Calculations with TPSS in VASP provided the band gap and volume per atom of 15 crystals of space group R3, which are presented in the following table.

| crystal | band gap (eV) | volume per atom (Å³) |
|---|---|---|
| Al4Pt3Rh | 0.00 | 14.464 |
| AlGa3O6 | 3.30 | 9.553 |
| ZnCd5Te6 | 0.90 | 34.725 |
| Al4NiPt3 | 0.00 | 14.096 |
| Sc2AlGaO6 | 4.81 | 10.381 |
| AlGa5N6 | 2.13 | 11.426 |
| Nb2V3WC3 | 0.00 | 12.223 |
| Zr3Si3N8 | 2.51 | 11.870 |
| Sc2GaInO6 | 3.26 | 11.626 |
| NbV3W2C3 | 0.00 | 11.901 |
| AlB5N6 | 5.24 | 6.673 |
| ZnCd5Se6 | 0.83 | 28.479 |
| Al4CuPt3 | 0.00 | 14.377 |
| Sc3AlO6 | 4.48 | 10.953 |
| ScAlGa2O6 | 3.94 | 10.005 |

For most pairs of crystals in the table, the one with the larger volume per atom has the smaller band gap. ZnCd5Te6 and Al4NiPt3 go against this tendency. ZnCd5Te6 has the larger volume per atom of the two (34.725 Å³ against 14.096 Å³). Yet its band gap is larger: 0.90 eV against 0.00 eV. With volume per atom values of 11.870 Å³ and 11.901 Å³, Zr3Si3N8 and NbV3W2C3 are almost indistinguishable in this respect, whereas their band gap values, 2.51 eV and 0.00 eV, are clearly distinct.